## Formation energies of crystals that contain copper

VASP was used with PBE to calculate formation energies. The calculations cover 14 crystals that contain copper. The table below gives the results. The mean atomic mass is not a calculated result. It follows directly from the chemical formula.

<table>
<tr><th>crystal</th><th>structure</th><th>formation energy (eV/atom)</th><th>mean atomic mass (u)</th></tr>
<tr><td>KInCu</td><td>half-Heusler</td><td>0.332</td><td>72.49</td></tr>
<tr><td>Ca3CdCu2O6</td><td>P2/m</td><td>-1.749</td><td>37.98</td></tr>
<tr><td>CuAu3I4</td><td>R-3m</td><td>0.062</td><td>145.26</td></tr>
<tr><td>Al2CuAgSe4</td><td>Pc</td><td>-0.615</td><td>67.66</td></tr>
<tr><td>TiCu</td><td>P4/mmm</td><td>-0.042</td><td>55.71</td></tr>
<tr><td>Mg2CuGeO4</td><td>R3m</td><td>-1.582</td><td>31.10</td></tr>
<tr><td>Co2NiCu11Pt2</td><td>I4/mmm</td><td>0.023</td><td>79.11</td></tr>
<tr><td>ZnCu3O4</td><td>Pm-3m</td><td>-0.646</td><td>40.00</td></tr>
<tr><td>Al4Ni11Cu</td><td>Pm-3m</td><td>-0.384</td><td>51.07</td></tr>
<tr><td>In3Ni2Cu2Sn</td><td>Pmm2</td><td>-0.021</td><td>88.46</td></tr>
<tr><td>Ta2V3Cu</td><td>P6_3/mmc</td><td>-0.029</td><td>96.38</td></tr>
<tr><td>Cd4NiCu</td><td>P6_222</td><td>-0.006</td><td>95.31</td></tr>
<tr><td>AlCu</td><td>Cmmm</td><td>-0.046</td><td>45.26</td></tr>
<tr><td>Ti2AlCuO6</td><td>P4/mmm</td><td>-1.885</td><td>28.23</td></tr>
</table>

As a rule, the formation energy is higher in crystals whose mean atomic mass is higher. Ta2V3Cu and KInCu are an example of an exception. Although the mean atomic mass of Ta2V3Cu is higher, at 96.38 u against 72.49 u, its formation energy is lower, at -0.029 eV/atom against 0.332 eV/atom.

A further exception concerns Al2CuAgSe4 and AlCu. Of the two, Al2CuAgSe4 has the higher mean atomic mass: 67.66 u compared with 45.26 u. Yet the formation energy of Al2CuAgSe4 is lower than that of AlCu: -0.615 eV/atom compared with -0.046 eV/atom. The formation energy ranges from -1.885 eV/atom for Ti2AlCuO6 to 0.332 eV/atom for KInCu.